## Crystals that contain yttrium: longitudinal speed of sound and mean nearest-neighbour distance

Each of the 6 crystals that contain yttrium below appears with its longitudinal speed of sound and mean nearest-neighbour distance. The values come from calculations with PBE in GPAW.

| crystal | structure | longitudinal speed of sound (km/s) | mean nearest-neighbour distance (Å) |
|---|---|---|---|
| YPbPTe | P4/mmm | 4.0 | 3.055 |
| NaYS2 | R-3m | 5.1 | 2.797 |
| YAs | rock salt | 5.1 | 2.911 |
| LuY2B6 | R-3m | 7.6 | 2.139 |
| YSc2N3 | Immm | 8.6 | 2.274 |
| YPdBi | half-Heusler | 3.8 | 2.910 |

Crystals with a larger mean nearest-neighbour distance tend to have a lower longitudinal speed of sound. YPbPTe and YPdBi run against this trend: YPbPTe has the larger mean nearest-neighbour distance (3.055 Å against 2.910 Å), yet its longitudinal speed of sound is higher, 4.0 km/s against 3.8 km/s.